This table gives elastic constant C33 and elastic constant C12 for 9 crystals of space group P-6m2. The values are not measured. They were calculated with PET-OMat-S, using UPET 0.3.1. The mean atomic mass in the table is not a result of the calculations. It follows directly from the chemical formula.

| crystal | C33 (GPa) | mean atomic mass (u) | C12 (GPa) |
|---|---|---|---|
| InNi4Ge | 281.09 | 70 | 179.24 |
| Mn3Fe3Si2 | 323.78 | 49 | 149.68 |
| Y2MgC2 | 244.96 | 45 | 81.20 |
| Nb4CrC2N3 | 714.56 | 49 | 171.35 |
| CdNi2Cu2Ge | 243.90 | 72 | 142.65 |
| Mn6GaBi | 179.99 | 76 | 71.49 |
| SiSn | 120.39 | 73 | 33.61 |
| Co6WMo | 460.31 | 79 | 165.96 |
| ScCdSi | 90.19 | 62 | 76.59 |

When the crystals are compared by elastic constant C12, those with a higher elastic constant C12 mostly also have a higher elastic constant C33. The tendency does not hold for InNi4Ge and Co6WMo. For InNi4Ge, the elastic constant C12 is 179.24 GPa and the elastic constant C33 is 281.09 GPa. For Co6WMo, they are 165.96 GPa and 460.31 GPa. So InNi4Ge has the higher elastic constant C12 but the lower elastic constant C33. If we take the 3 crystals that contain silicon, their average elastic constant C12 is 86.63 GPa. The remaining crystals average 135.31 GPa.